Below are 12 crystals that contain sodium. For each one, SIESTA calculations at the LDA level give the band gap and elastic constant C13 shown.

```
crystal,structure,band gap (eV),C13 (GPa)
Na6BiSb,P-6m2,0.15,5
NaBiO3,R3c,0.53,72
NaAuSe,P6_3/mmc,0.00,23
NaGe2,CdI2 type,0.00,19
Na2Li2SeS,R3m,2.75,26
NaTaO2,P6_3/mmc,1.50,69
KNaSe,P4/nmm,2.06,16
NaLiCl2,P4/mmm,5.65,15
BaNa2S2,P-3m1,3.05,30
Na2Li2TeSe,R3m,2.18,20
NaAlSe2,I-42d,2.60,29
NaLi5As2,P3m1,0.76,11
```

Averaged over the 4 crystals that contain lithium, the band gap comes to 2.83 eV. The other crystals give a mean of 1.24 eV. In this table the band gap does not follow the elastic constant C13 in any clear way.

Measured band gaps are usually larger than those that LDA gives.